Computed ionisation energy, electron affinity and minimum direct gap, films that contain gallium

Below are calculated values of ionisation energy, electron affinity and minimum direct gap for 17 films that contain gallium. All calculations used PBEsol+D3(BJ) in GPAW. The geometries used here come from an earlier relaxation with PBEsol.

<table>
<tr><th>crystal</th><th>crystal structure</th><th>film</th><th>ionisation energy (eV)</th><th>electron affinity (eV)</th><th>minimum direct gap (eV)</th></tr>
<tr><td>Ga2O3(100)</td><td>–</td><td>12 Å, Ga at the surface</td><td>7.1</td><td>4.9</td><td>2.20</td></tr>
<tr><td>Ga3SbAs2(010)</td><td>Imm2</td><td>18.5 Å</td><td>4.5</td><td>3.9</td><td>0.56</td></tr>
<tr><td>GaInP2(11-20)</td><td>P3m1</td><td>8.0 Å</td><td>5.4</td><td>3.7</td><td>1.86</td></tr>
<tr><td>GaN(10-10)</td><td>wurtzite</td><td>11.0 Å</td><td>5.8</td><td>4.1</td><td>1.72</td></tr>
<tr><td>Ga2AsP(11-20)</td><td>P3m1</td><td>3.9 Å</td><td>5.6</td><td>3.7</td><td>1.90</td></tr>
<tr><td>GaInO3(10-10)</td><td>P6_3/mmc</td><td>11.5 Å</td><td>6.1</td><td>5.1</td><td>1.09</td></tr>
<tr><td>AlGa2SbAs2(010)</td><td>Imm2</td><td>4.1 Å</td><td>5.0</td><td>3.9</td><td>1.07</td></tr>
<tr><td>Ga2AsN(11-20)</td><td>P3m1</td><td>3.6 Å</td><td>5.2</td><td>3.2</td><td>2.05</td></tr>
<tr><td>Ga3Sb2As(10-10)</td><td>–</td><td>11 Å, As at the surface</td><td>4.8</td><td>4.1</td><td>0.64</td></tr>
<tr><td>Al2GaAsP2(010)</td><td>Imm2</td><td>5.9 Å</td><td>5.3</td><td>5.1</td><td>0.69</td></tr>
<tr><td>AlGaSbP(11-20)</td><td>P3m1</td><td>12.3 Å</td><td>4.8</td><td>4.1</td><td>0.69</td></tr>
<tr><td>AlGa2P3(100)</td><td>I-4m2</td><td>7.7 Å</td><td>5.5</td><td>4.2</td><td>1.78</td></tr>
<tr><td>Ga3Sb2P(10-10)</td><td>–</td><td>11 Å, P at the surface</td><td>4.9</td><td>4.5</td><td>0.43</td></tr>
<tr><td>GaIn2Sb3(100)</td><td>I-4m2</td><td>9.0 Å</td><td>4.5</td><td>4.0</td><td>0.49</td></tr>
<tr><td>AlGaPN(11-20)</td><td>P3m1</td><td>3.5 Å</td><td>5.7</td><td>3.2</td><td>2.50</td></tr>
<tr><td>GaSb(10-10)</td><td>wurtzite</td><td>11.2 Å</td><td>4.4</td><td>3.9</td><td>0.68</td></tr>
<tr><td>Ga3As2N(11-20)</td><td>P3m1</td><td>5.6 Å</td><td>5.1</td><td>4.5</td><td>0.73</td></tr>
</table>

Most crystals with a larger minimum direct gap also show a higher ionisation energy. Compare Ga2AsN(11-20) and GaInO3(10-10). The minimum direct gap is 2.05 eV for Ga2AsN(11-20) and 1.09 eV for GaInO3(10-10), and the ionisation energy is 5.2 eV for Ga2AsN(11-20) and 6.1 eV for GaInO3(10-10). The crystal with the larger minimum direct gap thus has the lower ionisation energy, against the tendency. Mean minimum direct gap: 0.65 eV for the 7 crystals that contain antimony, 1.65 eV for the rest.